### The volume per atom and density of crystals of space group R3

For 20 crystals of space group R3, the volume per atom and density were calculated with PET-MAD-S 1.6+D3(BJ), using UPET. The table collects the results. No calculation enters the mean atomic mass, which is fixed by the formula of each crystal.

| crystal | mean atomic mass (u) | volume per atom (Å³) | density (g/cm³) |
|---|---|---|---|
| Ru4Ge3Pb | 104 | 15.3 | 11.2 |
| Ru4Ge3Sn | 93 | 14.9 | 10.3 |
| LiSn2BiO6 | 55 | 12.4 | 7.3 |
| GaIn3O6 | 51 | 11.8 | 7.2 |
| Ga3InO6 | 42 | 10.3 | 6.8 |
| AlGa2InO6 | 38 | 10.0 | 6.3 |
| Na2HfMoO6 | 42 | 11.8 | 5.9 |
| NaLiHfMoO6 | 40 | 11.4 | 5.8 |
| ZnCd5Te6 | 116 | 33.3 | 5.8 |
| ZnCd5Se6 | 92 | 27.2 | 5.6 |
| Cd3SeS2 | 80 | 26.0 | 5.1 |
| YSbI6 | 122 | 41.7 | 4.8 |
| ZnCd5S6 | 68 | 23.9 | 4.7 |
| ZnGeBr6 | 77 | 27.4 | 4.7 |
| ScAl2GaO6 | 26 | 9.5 | 4.6 |
| Zn3SeS2 | 57 | 20.3 | 4.6 |
| NaLiNb2O6 | 31 | 11.2 | 4.6 |
| Zn2GeSnS6 | 51 | 18.8 | 4.5 |
| NaLiTiMoO6 | 27 | 10.7 | 4.2 |
| Al5InN6 | 28 | 11.1 | 4.2 |

- Of all entries, YSbI6 shows the largest volume per atom and ScAl2GaO6 the smallest volume per atom.
- There is a tendency for the mean atomic mass to be higher in crystals whose volume per atom is larger.
- ZnCd5S6 and Ru4Ge3Sn go against the tendency. With 23.9 Å³ against 14.9 Å³, the volume per atom of ZnCd5S6 is larger, while its mean atomic mass, 68 u, is lower than that of Ru4Ge3Sn, 93 u.
- Among the 9 crystals that contain oxygen, the mean volume per atom is 11.0 Å³. The other crystals give a mean of 23.6 Å³.
- The series ZnCd5S6 23.9 Å³, ZnCd5Se6 27.2 Å³, ZnCd5Te6 33.3 Å³ replaces one element by the next one down its group. The volume per atom increases at every step.